**Computed density and mean nearest-neighbour distance of selected crystals of space group Im-3m**

We calculated the density and mean nearest-neighbour distance of 9 crystals of space group Im-3m with PBEsol, using VASP. The results are collected in the table. The mean atomic mass is given by the formula of each crystal and was not computed.

\begin{tabular}{lrrr}
\hline
crystal & density (g/cm³) & mean atomic mass (u) & mean nearest-neighbour distance (Å) \\
\hline
Nb3Au5 & 15.048 & 158 & 2.8290 \\
Ca3Au8 & 11.874 & 154 & 2.8255 \\
Zn4Cd3Ag & 8.653 & 88 & 2.8028 \\
Zr3Cu4Pd & 8.334 & 79 & 2.7378 \\
Ti4FeCo3 & 6.997 & 53 & 2.5377 \\
Ca3Ag8 & 6.959 & 89 & 2.8450 \\
Ta3NbAl12 & 6.369 & 60 & 2.8034 \\
Si3Bi & 5.969 & 73 & 2.7321 \\
Ca3Cu8 & 5.803 & 57 & 2.5830 \\
\hline
\end{tabular}

- There is a tendency for the mean atomic mass to be higher when the mean nearest-neighbour distance is larger.
- The tendency does not hold for Ta3NbAl12 and Zr3Cu4Pd. With 2.8034 Å against 2.7378 Å, Ta3NbAl12 has the larger mean nearest-neighbour distance, but with 60 u against 79 u, its mean atomic mass is lower.
- The mean nearest-neighbour distance ranges from 2.5377 Å for Ti4FeCo3 to 2.8450 Å for Ca3Ag8.